Using CHGNet 0.3.0 in the chgnet package, the volume per atom and density were calculated for 8 crystals that contain iridium, and the results are tabulated below. The mean atomic mass is fixed by the formula and does not depend on the calculations.

| crystal | structure | volume per atom (Å³) | density (g/cm³) | mean atomic mass (u) |
|---|---|---|---|---|
| Ba2TaIrO6 | P4/mmm | 14.063 | 8.78 | 74.4 |
| Pt3IrSi4 | Pm | 15.271 | 12.09 | 111.2 |
| Ir3Mo | P6_3/mmc | 14.694 | 19.00 | 168.2 |
| Sr3CoIrO6 | R-3c | 13.902 | 6.62 | 55.5 |
| Al4Ir2Ru2Mo | P3m1 | 17.364 | 8.40 | 87.8 |
| IrRu3 | Imm2 | 14.090 | 14.60 | 123.9 |
| AgIr | Cmmm | 16.249 | 15.33 | 150.0 |
| YIr2Si2 | I4/mmm | 16.619 | 10.58 | 105.9 |

On the whole, the density rises with the mean atomic mass. Al4Ir2Ru2Mo and Ba2TaIrO6 run against this: Al4Ir2Ru2Mo has the higher mean atomic mass (87.8 u against 74.4 u), yet its density is lower, 8.40 g/cm³ against 8.78 g/cm³. Al4Ir2Ru2Mo ends up less dense than Ba2TaIrO6 even with its heavier atoms. The reason is the room they take up, 17.364 Å³ per atom against 14.063 Å³, since density is mean atomic mass over volume per atom.